# Worked example with films that contain boron and their band gap and electron affinity

In this example we computed the band gap and electron affinity of 7 films that contain boron. Every calculation used PBE+D3(BJ) and was run in CP2K 2026.2. All structures had been relaxed with PBEsol before we ran the calculations described here.

```
crystal	crystal structure	film	band gap (eV)	electron affinity (eV)
AlBN2(11-20)	P3m1	5.7 Å	2.30	2.757
AlGaB2N4(010)	Cm	7.1 Å	2.13	3.175
AlBPN(010)	Cm	6.1 Å	1.26	3.693
AlInB2Sb4(010)	Cm	4.0 Å	0.99	4.049
GaCu2BS4(100)	I-4	10.2 Å	0.99	4.453
BAs(110)	zinc blende	6.7 Å	0.48	4.716
BP(110)	zinc blende	9.6 Å	0.54	5.101
```

Next we compared the electron affinity with the band gap. Crystals with a larger electron affinity mostly had a smaller band gap, though not in every case. The trend breaks for BP(110) and BAs(110). Although the electron affinity of BP(110) is larger (5.101 eV, compared with 4.716 eV for BAs(110)), the band gap of BP(110) is larger (0.54 eV, compared with 0.48 eV). It was also useful to average by group. For the 3 crystals that contain nitrogen, the mean electron affinity came to 3.208 eV, compared with 4.580 eV for the remaining crystals. The electron affinity was largest for BP(110) at 5.101 eV and smallest for AlBN2(11-20) at 2.757 eV.